Crystals of space group F-43m and their density of states near the Fermi level and Fermi velocity

For 13 crystals of space group F-43m we ran WC calculations in FLEUR. The table shows the resulting density of states near the Fermi level and Fermi velocity. The geometries come from an earlier relaxation with PBEsol. The mean atomic mass column is not computed by the method. It is fixed by the formula of each crystal.

| crystal | DOS within 0.2 eV of the Fermi level (states/eV per atom) | mean Fermi velocity (×10⁵ m/s) | mean atomic mass (u) |
|---|---|---|---|
| AlCoNiRu | 1.027 | 1.9 | 61 |
| TaNbW2 | 0.652 | 7.2 | 160 |
| MnCoRuSi | 0.518 | 1.8 | 61 |
| LuZnInNi | 0.466 | 5.1 | 103 |
| Fe2CoGe | 0.453 | 3.9 | 61 |
| CuAgPdGe | 0.386 | 7.4 | 88 |
| InCuAgPd | 0.328 | 11.1 | 98 |
| Li2InAg | 0.316 | 10.5 | 59 |
| Li2InAu | 0.302 | 10.6 | 81 |
| Li2AgPb | 0.265 | 10.2 | 82 |
| Li2AgSn | 0.262 | 10.2 | 60 |
| Li2CuSn | 0.255 | 10.0 | 49 |
| Li2AuSn | 0.251 | 10.6 | 82 |

If you compare pairs of crystals, the one with the higher Fermi velocity mostly has the lower density of states near the Fermi level. Not every pair follows this. For InCuAgPd the Fermi velocity is 11.1 ×10⁵ m/s and the density of states near the Fermi level is 0.328 states/eV per atom. For Li2CuSn they are 10.0 ×10⁵ m/s and 0.255 states/eV per atom. So the higher Fermi velocity here comes with the higher density of states near the Fermi level. The series Li2CuSn 10.0 ×10⁵ m/s, Li2AgSn 10.2 ×10⁵ m/s, Li2AuSn 10.6 ×10⁵ m/s shows a steady rise in Fermi velocity as one element moves down its group.